All values below are calculated results, not measurements: mean nearest-neighbour distance, band gap, surface energy and work function of 13 films that contain aluminium, obtained with PBEsol using the unnamed code.

```
crystal           crystal structure    film  mean nearest-neighbour distance (Å)  band gap (eV)  surface energy (J/m²)  work function (eV)
TiNbAlC(11-20)                P-6m2   4.6 Å                               2.2203           0.00                   2.77                 3.8
MnAl2Si(10-10)             P6_3/mmc   3.4 Å                               2.2273           0.00                   2.26                 3.5
Al2CoNi(001)                   P2_1   4.6 Å                               2.3052           0.00                   2.14                 4.4
Al2Ru(100)                     Fddd   3.5 Å                               2.3575           0.00                   2.38                 3.8
AlNiCu(11-20)                  P3m1   5.3 Å                               2.3816           0.00                   1.82                 4.3
Al2Co3Cu3(10-10)               R-3m   4.7 Å                               2.3829           0.00                   1.93                 4.8
TaAlCo2(110)                Heusler   4.2 Å                               2.3970           0.00                   2.40                 4.5
Al2Pt(311)             antifluorite   3.6 Å                               2.4117           0.00                   1.84                 4.3
AlCoAg(110)                    I4mm   8.2 Å                               2.4423           0.00                   1.76                 4.7
Al2NiCu(110)                 P4/mmm   4.1 Å                               2.4646           0.00                   1.53                 4.7
AlCuAg(100)                    Imm2   4.5 Å                               2.5655           0.00                   1.51                 4.4
Ta6Al7(10-11)                  R-3m   4.4 Å                               2.5813           0.00                   2.23                 4.2
Al3Ag(11-20)                  P-6m2  13.0 Å                               2.7425           0.00                   1.12                 4.3
```

The mean nearest-neighbour distance of Al3Ag(11-20) is the largest in the set (2.7425 Å), and that of TiNbAlC(11-20) is the smallest (2.2203 Å). In most cases, the crystal with the higher surface energy has the smaller mean nearest-neighbour distance. TaAlCo2(110) goes against this: its surface energy is higher than that of Al2CoNi(001) (2.40 J/m² against 2.14 J/m²), yet its mean nearest-neighbour distance is larger (2.3970 Å against 2.3052 Å).